The table below lists the net spin moment per atom, density and mean nearest-neighbour distance of 8 crystals that contain chromium, all calculated with PBEsol in VASP 6.6.1.

\begin{tabular}{lrrrr}
\hline
crystal & structure & net moment per atom (μB) & density (g/cm³) & mean nearest-neighbour distance (Å) \\
\hline
CrCuS2 & R-3m & 0.000 & 4.239 & 2.18 \\
Ca2CrCl2O2 & I4/mmm & 0.571 & 3.466 & 2.33 \\
CrFeCoNi & Pmm2 & 0.593 & 8.912 & 2.41 \\
CrFe & P4/nmm & 0.941 & 8.181 & 2.42 \\
CrRuAs2 & Pmc2\_1 & 0.578 & 8.496 & 2.43 \\
CrFe2Co2Ni7 & P-4m2 & 1.028 & 9.091 & 2.45 \\
CrCdTeS & P3m1 & 0.863 & 6.382 & 2.63 \\
CrPb2 & P6\_422 & 1.362 & 10.517 & 3.16 \\
\hline
\end{tabular}

Of all the crystals here, CrPb2 has the largest net spin moment per atom (1.362 μB) and CrCuS2 the smallest (0.000 μB). Here mean nearest-neighbour distance and net spin moment per atom go hand in hand. Where the mean nearest-neighbour distance is larger, the net spin moment per atom is usually larger too. The trend does not hold for CrRuAs2 and CrFeCoNi. With 2.43 Å against 2.41 Å, CrRuAs2 is the one whose mean nearest-neighbour distance is larger, but its net spin moment per atom is smaller (0.578 μB against 0.593 μB).